# Calculated band gaps of crystals of space group P3m1

The band gaps of 10 crystals of space group P3m1 are listed below. They were computed with GPAW with local orbitals, using LDA. The geometry of each crystal was relaxed beforehand, using rev-vdW-DF2. The column with the mean atomic mass is not a computed result. It is derived from the formula.

| crystal | band gap (eV) | mean atomic mass (u) |
|---|---|---|
| Si5Ge3Sn3C5 | 0.000 | 48.41 |
| PtTeS | 0.000 | 118.25 |
| GaGe2BiTe5 | 0.000 | 118.00 |
| GeSn4C3 | 0.000 | 72.94 |
| ScGe2SbO5 | 0.000 | 43.55 |
| GaGe2SbS5 | 0.237 | 55.23 |
| BePbSeS | 0.322 | 81.81 |
| ScGe2SbTe5 | 0.416 | 105.55 |
| ScGe2SbSe5 | 0.591 | 78.54 |
| ScGe2SbS5 | 0.753 | 52.48 |

For these crystals, the mean atomic mass and the band gap appear unrelated. If only the 4 crystals that contain scandium are counted, the mean band gap is 0.440 eV. The other crystals give a mean of 0.093 eV.

The band gaps here come from LDA. Such values are usually smaller than measured ones. Not every crystal here has been made. Calculations of this kind cannot tell whether it can be. Some are known only on paper.